Mean nearest-neighbour distance and net spin moment per atom of crystals of space group P-3m1, as calculated

For 7 crystals of space group P-3m1 we calculated the mean nearest-neighbour distance and net spin moment per atom with r2SCAN in the unnamed code, and the table collects the results. Unlike the other columns, the mean atomic mass is fixed by the formula alone.

```
crystal	mean nearest-neighbour distance (Å)	mean atomic mass (u)	net moment per atom (μB)
Eu3Te2S	3.13	123.86	3.500
CaMn2Sb2	2.82	78.69	0.000
Cs2CoNiCl6	2.66	59.61	0.500
Mn3Ga2InNi6	2.48	64.27	1.214
CrCuS2	2.45	44.92	0.750
Gd2O3	2.31	72.50	2.800
BaSr2Fe3O9	2.09	41.61	0.794
```

Of all the crystals here, Eu3Te2S has the largest mean nearest-neighbour distance, at 3.13 Å, and BaSr2Fe3O9 has the smallest, at 2.09 Å. The mean atomic mass and the mean nearest-neighbour distance mostly go up together here. Where the mean atomic mass is higher, the mean nearest-neighbour distance is usually larger too. One pair that breaks the pattern is Gd2O3 and Cs2CoNiCl6. The mean atomic mass of Gd2O3 is 72.50 u and that of Cs2CoNiCl6 is 59.61 u, yet the mean nearest-neighbour distance of Gd2O3, 2.31 Å, is smaller than the 2.66 Å of Cs2CoNiCl6.